# Values of density and lattice parameter a in crystals with the rutile structure

Using UPET and PET-OMAD-S, we obtained the density and lattice parameter a of 17 crystals with the rutile structure, listed in the table that follows. We include the mean atomic mass for reference. It is obtained from the formula, not computed.

| crystal | mean atomic mass (u) | density (g/cm³) | a (Å) |
|---|---|---|---|
| RuSn2 | 113 | 8.1 | 6.56 |
| GeTe2 | 109 | 6.1 | 6.65 |
| PbCl2 | 93 | 4.7 | 6.70 |
| WS2 | 83 | 7.6 | 5.80 |
| OsO2 | 74 | 11.7 | 4.45 |
| HfO2 | 70 | 9.4 | 4.82 |
| Mo2N | 69 | 9.4 | 5.07 |
| SnS2 | 61 | 4.4 | 6.08 |
| TeO2 | 53 | 6.0 | 5.08 |
| SnO2 | 50 | 6.8 | 4.77 |
| PdF2 | 48 | 6.0 | 4.83 |
| GeS2 | 46 | 3.9 | 5.85 |
| NbO2 | 42 | 5.9 | 4.93 |
| VO2 | 28 | 4.8 | 4.56 |
| TiO2 | 27 | 4.3 | 4.59 |
| MgF2 | 21 | 3.1 | 4.64 |
| MgH2 | 9 | 1.5 | 4.47 |

Crystals with a higher mean atomic mass tend to have a larger lattice parameter a as well, though not necessarily without exceptions. One departure concerns OsO2 and NbO2. With 74 u, OsO2 has a higher mean atomic mass than NbO2 with 42 u, but its lattice parameter a is smaller: 4.45 Å compared with 4.93 Å. The mean lattice parameter a is 4.74 Å among the 7 entries that contain oxygen and 5.67 Å among those that do not.